## Mean nearest-neighbour distance, bulk modulus and Poisson's ratio of crystals that contain hafnium

Below are mean nearest-neighbour distance, bulk modulus and Poisson's ratio for 12 crystals that contain hafnium. They come from calculations with PET-OMat-S, carried out in UPET 0.3.1.

```json
[
  {"crystal": "GdHf2Ge2 (I4/mmm)", "mean nearest-neighbour distance (Å)": 2.76, "bulk modulus (GPa)": 89, "Poisson's ratio": 0.324},
  {"crystal": "ZrHfAlPd (F-43m)", "mean nearest-neighbour distance (Å)": 2.89, "bulk modulus (GPa)": 109, "Poisson's ratio": 0.486},
  {"crystal": "ZrHf5N8 (I-4)", "mean nearest-neighbour distance (Å)": 2.06, "bulk modulus (GPa)": 141, "Poisson's ratio": 0.405},
  {"crystal": "Hf3Co3SiGe2 (P-62m)", "mean nearest-neighbour distance (Å)": 2.52, "bulk modulus (GPa)": 169, "Poisson's ratio": 0.293},
  {"crystal": "Hf5SnN8 (F-43m)", "mean nearest-neighbour distance (Å)": 2.13, "bulk modulus (GPa)": 198, "Poisson's ratio": 0.311},
  {"crystal": "HfNb3Mo2C3 (P3m1)", "mean nearest-neighbour distance (Å)": 2.18, "bulk modulus (GPa)": 210, "Poisson's ratio": 0.314},
  {"crystal": "Zr7HfC8 (C2/m)", "mean nearest-neighbour distance (Å)": 2.34, "bulk modulus (GPa)": 220, "Poisson's ratio": 0.212},
  {"crystal": "Hf2CrN3 (I4/mmm)", "mean nearest-neighbour distance (Å)": 2.14, "bulk modulus (GPa)": 238, "Poisson's ratio": 0.268},
  {"crystal": "Hf2CrN3 (P-3m1)", "mean nearest-neighbour distance (Å)": 2.18, "bulk modulus (GPa)": 248, "Poisson's ratio": 0.257},
  {"crystal": "Zr2HfMoN4 (C2/m)", "mean nearest-neighbour distance (Å)": 2.22, "bulk modulus (GPa)": 254, "Poisson's ratio": 0.302},
  {"crystal": "Hf2TaNb2C5 (C2/m)", "mean nearest-neighbour distance (Å)": 2.26, "bulk modulus (GPa)": 269, "Poisson's ratio": 0.228},
  {"crystal": "HfV7N8 (P2/m)", "mean nearest-neighbour distance (Å)": 2.04, "bulk modulus (GPa)": 270, "Poisson's ratio": 0.292}
]
```

On the whole, the bulk modulus falls as the Poisson's ratio rises: where the Poisson's ratio is higher, the bulk modulus is mostly lower. The tendency does not hold for HfV7N8 and Zr7HfC8. Although HfV7N8 has the higher Poisson's ratio, 0.292 compared with 0.212, its bulk modulus of 270 GPa is higher than the 220 GPa of Zr7HfC8. A pair close in Poisson's ratio but not in bulk modulus is Hf3Co3SiGe2 and HfV7N8: Poisson's ratio 0.293 and 0.292, bulk modulus 169 GPa and 270 GPa.

These results say nothing about whether every one of these crystals can actually be made, and some are known only from calculations.